## Calculated density of states near the Fermi level and Fermi velocity of crystals that contain carbon

Here are the density of states near the Fermi level and Fermi velocity I calculated for 7 crystals that contain carbon, using WC as implemented in ABINIT 10.8.3. The crystal structures themselves had been relaxed beforehand with r2SCAN. The column with the mean atomic mass needs no calculation, as it is fixed by the formula.

```
crystal,structure,DOS within 0.2 eV of the Fermi level (states/eV per atom),mean Fermi velocity (×10⁵ m/s),mean atomic mass (u)
TiMoCN,P3m1,0.877,2.575,42
ZrMoCN,P3m1,0.751,2.874,53
TiVC2,R-3m,0.418,4.080,31
WSiC2,R3m,0.402,3.439,59
TiNbCN,P4/mmm,0.386,7.098,42
ZrNbCN,P4/mmm,0.373,7.590,53
Si2GeC,P3m1,0.222,4.906,35
```

The density of states near the Fermi level tends to move opposite to the Fermi velocity, in the sense that crystals whose Fermi velocity is higher mostly have a lower density of states near the Fermi level. TiVC2 and WSiC2 go against the trend. With a Fermi velocity of 4.080 ×10⁵ m/s, TiVC2 lies above WSiC2 at 3.439 ×10⁵ m/s, while its density of states near the Fermi level is higher, at 0.418 states/eV per atom against 0.402 states/eV per atom. The Fermi velocity ranges from 2.575 ×10⁵ m/s for TiMoCN up to 7.590 ×10⁵ m/s for ZrNbCN.